Calculated Poisson's ratio, longitudinal speed of sound, volume per atom and shear modulus for crystals that contain selenium

We ran LDA calculations in CP2K for 10 crystals that contain selenium, and the table gives their Poisson's ratio, longitudinal speed of sound, volume per atom and shear modulus.

<table>
<tr><th>crystal</th><th>structure</th><th>Poisson's ratio</th><th>longitudinal speed of sound (km/s)</th><th>volume per atom (Å³)</th><th>shear modulus (GPa)</th></tr>
<tr><td>Sb4Te4SeS</td><td>P2/m</td><td>0.2469</td><td>3.4</td><td>29.0</td><td>24.94</td></tr>
<tr><td>ZrSe2</td><td>P2_1/c</td><td>0.2639</td><td>3.9</td><td>22.2</td><td>30.43</td></tr>
<tr><td>NiSe</td><td>zinc blende</td><td>0.4468</td><td>4.5</td><td>17.6</td><td>12.74</td></tr>
<tr><td>Zn2TeSe</td><td>P-4m2</td><td>0.3023</td><td>4.2</td><td>24.5</td><td>28.35</td></tr>
<tr><td>GeSe</td><td>R3m</td><td>0.2313</td><td>4.2</td><td>21.3</td><td>36.45</td></tr>
<tr><td>Cd3Se2S</td><td>Immm</td><td>0.2993</td><td>4.3</td><td>21.1</td><td>36.48</td></tr>
<tr><td>SbAsTe2Se</td><td>R3m</td><td>0.2367</td><td>3.5</td><td>27.4</td><td>26.89</td></tr>
<tr><td>CuSe</td><td>zinc blende</td><td>0.4365</td><td>4.1</td><td>19.5</td><td>11.53</td></tr>
<tr><td>Ge2TeSe</td><td>Pm</td><td>0.2272</td><td>3.8</td><td>24.0</td><td>31.50</td></tr>
<tr><td>SnSe</td><td>rock salt</td><td>0.2468</td><td>4.1</td><td>25.5</td><td>36.22</td></tr>
</table>

Crystals with a higher longitudinal speed of sound mostly have a smaller volume per atom. The tendency does not hold for Zn2TeSe and ZrSe2. The longitudinal speed of sound of Zn2TeSe is higher, at 4.2 km/s against 3.9 km/s, but its volume per atom is larger: 24.5 Å³ against 22.2 Å³. The 4 crystals that contain tellurium have a mean longitudinal speed of sound of 3.7 km/s. The others average 4.2 km/s.